### Exercise: comparing effective electron mass and effective hole mass across crystals that contain aluminium

Here are 9 crystals that contain aluminium together with their effective electron mass and effective hole mass. These values are calculated, not measured: the method is PBE, and the program is CP2K. A relaxation with PBEsol provided the crystal structures for these calculations. Unlike the other columns, the mean atomic mass was not calculated with the method above but worked out from the formula.

| crystal | structure | mean atomic mass (u) | electron mass (mₑ) | hole mass (mₑ) |
|---|---|---|---|---|
| AlGa4As5 | I-4 | 68.05 | 0.04 | 0.1 |
| Ga3AlAs4 | Pm | 66.98 | 0.05 | 0.1 |
| Sc3Al2N5 | C2/m | 25.89 | 0.32 | 0.4 |
| Sc3Al2N5 | R-3m | 25.89 | 0.33 | 0.5 |
| YAlN2 | Pm | 35.98 | 0.34 | 0.6 |
| ScAlO3 | R3 | 23.99 | 2.77 | 1.2 |
| YAlGaInO6 | R3 | 39.64 | 0.33 | 1.9 |
| Al3InO6 | R3 | 29.18 | 0.36 | 2.1 |
| BaAlInO4 | R3m | 49.02 | 0.33 | 3.5 |

Comparing the columns, crystals with a larger effective hole mass mostly have a larger effective electron mass as well. Compare BaAlInO4 and ScAlO3. BaAlInO4 has the larger effective hole mass, 3.5 mₑ against 1.2 mₑ. But its effective electron mass, 0.33 mₑ, is smaller than the 2.77 mₑ of ScAlO3. Reading down the effective electron mass column, ScAlO3 has the largest value at 2.77 mₑ, and AlGa4As5 has the smallest at 0.04 mₑ.